Crystals that contain arsenic: calculated volume per atom, maximum zone-centre phonon frequency without LO shift and bulk modulus

Listed below are volume per atom, maximum zone-centre phonon frequency without LO shift and bulk modulus for 7 crystals that contain arsenic. None of the values is measured, since all come from PBEsol calculations in SIESTA.

| crystal | structure | volume per atom (Å³) | max. phonon at Γ, no LO shift (cm⁻¹) | bulk modulus (GPa) |
|---|---|---|---|---|
| WAs2 | P6_3/mmc | 19.21 | 336.36 | 115.07 |
| Al3AsP2 | P3m1 | 21.54 | 438.66 | 79.27 |
| Al2AsP | R3m | 21.96 | 421.95 | 76.98 |
| Cu3AsSe4 | P-43m | 21.53 | 230.12 | 74.99 |
| AlGa2As3 | Imm2 | 23.23 | 358.40 | 70.50 |
| AlGa2SbAs2 | P3m1 | 25.33 | 335.17 | 62.04 |
| GaInAs2 | P-4m2 | 25.99 | 242.07 | 61.03 |

Where the bulk modulus is higher, the volume per atom is usually smaller. One exception concerns Al3AsP2 and Cu3AsSe4. Of the two, Al3AsP2 has the higher bulk modulus, at 79.27 GPa compared with 74.99 GPa. Its volume per atom of 21.54 Å³ is nevertheless larger than the 21.53 Å³ found for Cu3AsSe4. The 3 crystals that contain gallium have a mean volume per atom of 24.85 Å³. The remaining crystals average 21.06 Å³.